**Computed ionisation energy and minimum direct gap of films with (110) faces**

The table lists 13 films with (110) faces together with their ionisation energy and minimum direct gap. All values were calculated with PBEsol in Quantum ESPRESSO.

```
crystal	crystal structure	film	ionisation energy (eV)	minimum direct gap (eV)
Rb2Tl3I5(110)	–	15 Å, Rb at the surface	4.7	2.193
BiVO4(110)	I4_1/amd	5.2 Å	7.8	3.236
HgCdTe2(110)	Pmc2_1	11.9 Å	5.1	0.745
GaB2As3(110)	Cmc2_1	10.7 Å	4.8	1.438
LaH3(110)	Fm-3m	11.7 Å	2.5	0.605
Cs2InAgF6(110)	Fm-3m	9.6 Å	6.1	2.139
TaRhO4(110)	I4_1md	7.1 Å	6.6	0.331
Y2ScInN4(110)	P4mm	9.5 Å	3.5	1.083
ScIn2N3(110)	–	11 Å, Sc at the surface	3.5	0.722
CdO(110)	–	9 Å, Cd at the surface	5.7	0.489
GaAs(110)	zinc blende	12.1 Å	4.9	0.953
CsCl(110)	rock salt	14.6 Å	5.5	4.341
AgGaS2(110)	I-42d	6.0 Å	6.0	1.812
```

Of all the crystals here, BiVO4(110) has the highest ionisation energy, with 7.8 eV. The lowest ionisation energy is found for LaH3(110), with 2.5 eV. We find no clear trend connecting minimum direct gap and ionisation energy for these crystals. It helps to look at a subset. Among the crystals, 3 contain oxygen. Their mean ionisation energy is 6.7 eV, against 4.7 eV for the remaining ones.